Calculated values of density of states near the Fermi level and work function for 8 films that contain molybdenum are given below. All runs used PBEsol+SOC in GPAW. Before these runs, the structures had been relaxed using PBE.

```
crystal,crystal structure,film,DOS within 0.2 eV of the Fermi level (states/eV per atom),work function (eV)
MoSiGe(110),I4mm,9.3 Å,0.55,4.349
Mo3Ge4As2(001),–,"12 Å, As at the surface",0.78,4.784
TaNb2W2Mo(010),–,"9 Å, Ta at the surface",0.86,4.770
Mo3Si2Ge4(001),–,"12 Å, Si at the surface",0.54,4.458
Al2Mo3Ge4(001),–,"12 Å, Al at the surface",0.77,3.545
RuMo(0001),–,"9 Å, Mo at the surface",0.91,5.039
MoGe2(001),–,"12 Å, Ge at the surface",0.67,4.472
NbWMo(010),–,"9 Å, Mo at the surface",0.86,4.624
```

A higher density of states near the Fermi level tended to go with a larger work function in this table. Against this tendency, the work function of Al2Mo3Ge4(001) (3.545 eV) was smaller than that of Mo3Si2Ge4(001) (4.458 eV), even though Al2Mo3Ge4(001) had the higher density of states near the Fermi level (0.77 states/eV per atom against 0.54 states/eV per atom). Mean work function: 4.322 eV for the 5 crystals that contain germanium, 4.811 eV for the others. Similar density of states near the Fermi level did not mean similar work function here. For Mo3Ge4As2(001) and Al2Mo3Ge4(001) the density of states near the Fermi level was 0.78 states/eV per atom and 0.77 states/eV per atom, while the work function was 4.784 eV and 3.545 eV. Of the crystals in the table, RuMo(0001) had the largest work function (5.039 eV) and Al2Mo3Ge4(001) the smallest work function (3.545 eV).